The following table gives 7 crystals of space group Pnma together with their minimum direct gaps, as obtained from PBE calculations run in GPAW. The structures themselves come from an earlier relaxation with r2SCAN, not from the method used for the properties. The mean atomic mass in the table is not a calculated result. It follows directly from the chemical formula.

```
crystal  mean atomic mass (u)  minimum direct gap (eV)
ZrO2                       41                      4.1
CsI3                      128                      2.0
Ga2Se3                     75                      1.3
Bi2Se3                    131                      1.0
In2Se3                     93                      0.9
As2Se3                     77                      0.8
Sc2Se3                     65                      0.2
```

The minimum direct gap is largest for ZrO2 (4.1 eV) and smallest for Sc2Se3 (0.2 eV). The minimum direct gap and the mean atomic mass seem to vary independently in this set of crystals, with no clear pattern linking them.